For 10 point defects in crystals that contain oxygen, distance to the site's neighbours and change in volume per atom were calculated with PET-OMat-S in UPET and are tabulated below.

| crystal | crystal structure | defect | mean distance to neighbours (Å) | change in volume (%) |
|---|---|---|---|---|
| Hf2GeO6 | C222 | B-doped, cell of 36 atoms | 1.472 | -5.60 |
| RuO2 | rutile | 12.5% Co | 1.947 | -1.82 |
| V3WO8 | Pmm2 | 6.25% N | 1.913 | -1.21 |
| HfSi2SnO8 | I-4m2 | B-doped, cell of 36 atoms | 1.516 | -1.15 |
| ZnCdO2 | P3m1 | Sn-doped, cell of 32 atoms | 2.059 | -0.08 |
| SiO2 | P3_221 | Al-doped, cell of 54 atoms | 1.745 | 0.02 |
| Sr2NiMoO6 | I4/m | Cu-doped, cell of 40 atoms | 2.090 | 0.07 |
| TiO2 | P6_422 | 5.56% F | 1.961 | 1.45 |
| YTaO4 | P2/c | 3.12% Se | 2.510 | 5.33 |
| YAlO3 | Pnma | 8.33% P | 2.303 | 9.04 |

A larger change in volume per atom tends to go with a larger distance to the site's neighbours. The trend does not hold for B-doped HfSi2SnO8 and RuO2 with 12.5% Co: with a larger change in volume per atom (-1.15 % against -1.82 %), B-doped HfSi2SnO8 has a smaller distance to the site's neighbours (1.516 Å against 1.947 Å).